The density of states near the Fermi level and work function of films with (110) faces

The table below lists the density of states near the Fermi level and work function of 9 films with (110) faces, all calculated with LDA in GPAW. These calculations start from structures that had already been relaxed, using r2SCAN rather than the method applied here.

| crystal | crystal structure | film | DOS within 0.2 eV of the Fermi level (states/eV per atom) | work function (eV) |
|---|---|---|---|---|
| Cr2In(110) | I4/mmm | 8.5 Å | 0.74 | 4.9 |
| TiRu(110) | CsCl type | 6.5 Å | 0.77 | 4.8 |
| InAs(110) | rock salt | 4.0 Å | 0.37 | 4.8 |
| V2In(110) | I4/mmm | 11.2 Å | 1.10 | 4.7 |
| Al3Cu2Ag(110) | P2/m | 9.5 Å | 0.25 | 4.5 |
| Zr3AlIn2(110) | P4/mmm | 4.4 Å | 1.95 | 3.9 |
| LiAg(110) | CsCl type | 6.7 Å | 0.30 | 3.8 |
| Sc6As2S(110) | C2/m | 7.0 Å | 1.55 | 3.5 |
| ScS(110) | rock salt | 7.3 Å | 0.63 | 3.4 |

Among these crystals, no consistent link between the density of states near the Fermi level and the work function stands out. The density of states near the Fermi level ranges from 0.25 states/eV per atom for Al3Cu2Ag(110) up to 1.95 states/eV per atom for Zr3AlIn2(110).